Below, the maximum atomic spin moment and gap between filled and empty levels of 9 point defects in crystals that contain oxygen are shown. These values were obtained from PBE0@PBE calculations in GPAW 26.7.0. Relaxation of the structures was done beforehand, with PBE.

```
crystal,crystal structure,defect,max. spin moment of an atom (μB),gap between filled and empty levels (eV)
Al2O3,R-3c,"W-doped, cell of 40 atoms",2.06,4.1
K2TaNbO6,Fm-3m,"Ru-doped, cell of 40 atoms",1.77,2.7
YTaO4,P2_1,"Y interstitial, cell of 25 atoms",0.35,1.6
SiO2,P4_2/mnm,"P-doped, −3.6% biaxial strain in the (001) plane, cell of 24 atoms",0.33,2.5
MgGa2O4,spinel,"Mg vacancy, cell of 27 atoms",0.29,1.9
Mg2Zr3O8,P6_3mc,"La-doped, cell of 26 atoms",0.26,2.5
MgZnO2,Cm,8.33% N,0.25,2.6
Ca2WMoO8,C2,6.25% N,0.25,2.8
LaLuO3,P3m1,"Hf-doped, cell of 30 atoms",0.13,1.9
```

Between gap between filled and empty levels and maximum atomic spin moment, no clear connection appears in this table.